## Table of formation energy and longitudinal speed of sound for crystals of space group Pm-3m

This table covers 16 crystals of space group Pm-3m. Their formation energy and longitudinal speed of sound were calculated with PET-OMat-S using UPET.

\begin{tabular}{lrr}
\hline
crystal & formation energy (eV/atom) & longitudinal speed of sound (km/s) \\
\hline
Ti3NbN4 & -1.555 & 8.77 \\
TiCr3N4 & -0.776 & 8.25 \\
Mg8Si3Ge & -0.179 & 7.35 \\
HoY3N4 & -1.793 & 6.78 \\
Ta3NbC4 & -0.611 & 6.57 \\
Ni3RuSi8 & -0.370 & 6.48 \\
Al8CoNi3 & -0.407 & 6.25 \\
HfTa3C4 & -0.748 & 6.22 \\
ZnCr3N & -0.176 & 6.14 \\
Y4P3N & -1.477 & 6.12 \\
Fe4C & 0.099 & 5.99 \\
CdNi3N & -0.087 & 5.54 \\
Mg3InC & 0.117 & 5.48 \\
NbCo2Ag & 0.133 & 4.87 \\
MgIr3N & 0.250 & 4.77 \\
Al4Te3S & -0.210 & 4.18 \\
\hline
\end{tabular}

In most cases, a crystal whose longitudinal speed of sound is higher has a lower formation energy. Against the trend, Mg8Si3Ge combines a higher longitudinal speed of sound than Y4P3N (7.35 km/s versus 6.12 km/s) with a higher formation energy (-0.179 eV/atom versus -1.477 eV/atom). Similar longitudinal speed of sound does not imply similar formation energy: ZnCr3N (6.14 km/s, -0.176 eV/atom) and Y4P3N (6.12 km/s, -1.477 eV/atom) show this. A mean formation energy of 0.063 eV/atom holds for the 3 crystals that contain magnesium. For the remaining crystals it is -0.614 eV/atom.